## Distance to the site's neighbours, change in volume per atom and maximum gap near the Fermi level in point defects in crystals that contain germanium

Calculations with LDA in Quantum ESPRESSO 7.5 give the distance to the site's neighbours, change in volume per atom and maximum gap near the Fermi level of the 6 point defects in crystals that contain germanium shown in the table.

```
crystal    crystal structure                                            defect  mean distance to neighbours (Å)  change in volume (%)  max. gap near the Fermi level (eV)
ZrGeO4                 I-4m2                        Ta-doped, cell of 30 atoms                           1.9739                   0.8                                2.94
SiGeO4                  Cmmm  25% Ga, −2.25% biaxial strain in the (001) plane                           1.9018                   0.4                                3.89
SiGe                    Pmm2                        As-doped, cell of 24 atoms                           2.4473                   0.2                                0.36
GeO2                P4_2/mnm                        Al-doped, cell of 24 atoms                           1.8805                  −0.2                                2.31
Si3Ge                   C2/m                                             25% P                           2.3453                  −1.9                                0.23
Zr2SiGeO8                I-4                         V-doped, cell of 24 atoms                           2.0886                  −3.2                                1.67
```

V-doped Zr2SiGeO8 has the smallest change in volume per atom (−3.2 %), and Ta-doped ZrGeO4 the largest (0.8 %). In most cases the change in volume per atom is larger where the maximum gap near the Fermi level is larger. SiGeO4 with 25% Ga departs from this: its maximum gap near the Fermi level is larger than that of Ta-doped ZrGeO4 (3.89 eV against 2.94 eV), yet its change in volume per atom is smaller (0.4 % against 0.8 %).